Point defects in crystals that contain tantalum: calculated change in volume per atom and maximum atomic spin moment

For this exercise we took 11 point defects in crystals that contain tantalum and calculated their change in volume per atom and maximum atomic spin moment with r2SCAN, using the unnamed code. The results are in the table.

```
crystal     crystal structure                      defect  change in volume (%)  max. spin moment of an atom (μB)
LaYTa2O8                   C2  Mo-doped, cell of 48 atoms                -0.032                               0.5
GdTaO4                   C2/c                     6.25% F                 1.031                               6.9
LuYTa2O8                   C2                     6.25% N                 0.732                               0.6
ScTaO4                   P2/c                    12.5% Hf                 0.832                               0.2
LiTaO3                    R3c                    12.5% Ga                -0.334                               0.6
NaLiTaNbO6                 R3  Co-doped, cell of 40 atoms                 0.135                               2.1
TaNbV2O10                  Pm                        5% N                 0.207                               0.5
TaNO                     C2/m  Ge-doped, cell of 36 atoms                -0.941                               0.5
TaCo2             cubic Laves  Rh-doped, cell of 24 atoms                 1.475                               1.6
YTaO4                    C2/c  Ba-doped, cell of 24 atoms                 6.403                               0.4
TaInO4                   P2/c                    12.5% Zn                -0.743                               0.1
```

Of all the crystals, GdTaO4 with 6.25% F had the largest maximum atomic spin moment (6.9 μB), while TaInO4 with 12.5% Zn had the smallest (0.1 μB). We looked for a trend between the change in volume per atom and the maximum atomic spin moment and did not find one in this table.